Here we look at 9 crystals of space group P-3m1. For each one, the table gives the formation energy, volume per atom and net spin moment per atom as calculated with PBE using VASP.

```
crystal,formation energy (eV/atom),volume per atom (Å³),net moment per atom (μB)
Ca3Co2Pt2P4,-0.932,18.57,0.03
Sc3Ga2Co2P4,-0.822,17.31,0.00
Li3MnZn2Ge2,-0.192,16.12,0.00
MnPtS2,-0.207,15.95,0.00
LaYTi2O6,-3.144,13.67,0.04
Al2FeF9,-3.062,12.97,0.42
Fe5Pt,0.075,12.83,2.26
Fe5Ni,0.102,11.76,2.24
Fe5Co,0.127,10.96,1.54
```

Splitting the table into two groups helps. Those that contain iron, 4 crystals in all, average 1.61 μB in net spin moment per atom, compared with 0.01 μB for the rest. One trend stands out: when the net spin moment per atom is larger, the volume per atom is in most cases smaller. Looking closely, Ca3Co2Pt2P4 and Li3MnZn2Ge2 do not fit the pattern. The net spin moment per atom is 0.03 μB for Ca3Co2Pt2P4 and 0.00 μB for Li3MnZn2Ge2, while the volume per atom is 18.57 Å³ for Ca3Co2Pt2P4 and 16.12 Å³ for Li3MnZn2Ge2, so the volume per atom of Ca3Co2Pt2P4 is larger.